### Crystals of four elements: Poisson's ratio, mean nearest-neighbour distance, density and elastic constant C12

Below are the Poisson's ratio, mean nearest-neighbour distance, density and elastic constant C12 of 12 crystals of four elements. All values come from calculations with MACE-MPA-0 in MACE.

```
crystal,structure,Poisson's ratio,mean nearest-neighbour distance (Å),density (g/cm³),C12 (GPa)
Ba2SrBiP,P4/mmm,0.305,3.2214,4.96,16.71
B5Sb2AsP2,R3m,0.317,2.0511,4.87,92.25
In4SbAsP2,R3m,0.330,2.6273,5.04,39.21
Hf12CoAgBi4,P-62m,0.318,2.8258,13.26,96.38
KLaHf2O6,Fm-3m,0.266,2.2323,7.47,83.05
ZrHf4PC4,R3m,0.242,2.3404,10.81,135.35
La2AlFeO6,Fm-3m,0.249,2.0736,6.52,103.75
MgZnGa4O8,F-43m,0.307,2.0033,5.46,134.17
MnFeNi5Pt,P4/mmm,0.282,2.5179,10.36,153.12
CaBiAsO6,P312,0.299,1.9682,5.69,120.02
Cr2AlWN4,P3m1,0.294,2.0525,8.64,167.61
Li16Nb2P8O,R-3,0.253,2.3567,2.15,27.39
```

At 167.61 GPa, the elastic constant C12 of Cr2AlWN4 is the highest in the set. That of Ba2SrBiP, 16.71 GPa, is the lowest. In general, a higher density goes with a higher elastic constant C12 in this table. The tendency does not hold for Hf12CoAgBi4 and MgZnGa4O8. Of the two, Hf12CoAgBi4 has the higher density (13.26 g/cm³ against 5.46 g/cm³), while its elastic constant C12 is lower: 96.38 GPa against 134.17 GPa. A further case runs counter to this pattern. Of the two, In4SbAsP2 has the higher density (5.04 g/cm³, against 4.87 g/cm³ for B5Sb2AsP2), and still its elastic constant C12 is lower, with 39.21 GPa compared with 92.25 GPa.

These results do not show whether each crystal can be made. Some are known only on paper.